# Comparison of point defects in crystals that contain tungsten by substitution energy, distance to the site's neighbours and change in volume per atom

Listed are 9 point defects in crystals that contain tungsten together with their substitution energy, distance to the site's neighbours and change in volume per atom. The numbers come from calculations with PBE+D3(BJ), run in the unnamed plane-wave code.

```
crystal,crystal structure,defect,substitution energy (eV),mean distance to neighbours (Å),change in volume (%)
Hf3WSe8,Pmm2,"Br-doped, cell of 24 atoms",-0.66,2.77,0.60
WS2,P6_3/mmc,"Cl-doped, +2.4% biaxial strain in the (0001) plane, cell of 24 atoms",1.64,2.54,0.06
W3MoTe8,Pm,"I-doped, cell of 24 atoms",-0.13,2.85,1.40
W2SeS3,P3m1,"V-doped, +1% biaxial strain in the (0001) plane, cell of 24 atoms",-0.23,2.37,-1.28
VWO4,P-6m2,"F-doped, cell of 24 atoms",1.48,2.16,-1.59
NbWSe2S2,P-6m2,"P-doped, cell of 24 atoms",1.59,2.45,-0.73
NbWSeS3,P3m1,"Br-doped, cell of 24 atoms",0.74,2.60,-0.08
W4SeS7,P3m1,"Nb-doped, cell of 48 atoms",-0.73,2.44,0.13
NbW2MoS8,Pmm2,"As-doped, cell of 48 atoms",2.00,2.55,0.03
```

As a rough rule in this set, the larger the distance to the site's neighbours, the larger the change in volume per atom, with some pairs breaking the pattern. A case that breaks the pattern is Br-doped NbWSeS3. Its distance to the site's neighbours of 2.60 Å is larger than the 2.44 Å of Nb-doped W4SeS7, and yet its change in volume per atom, at −0.08 %, is smaller than the 0.13 % of Nb-doped W4SeS7. Of all entries, I-doped W3MoTe8 has the largest distance to the site's neighbours (2.85 Å) and F-doped VWO4 has the smallest distance to the site's neighbours (2.16 Å).

All defects here carry no charge. Their energies refer to atoms exchanged with the pure elements.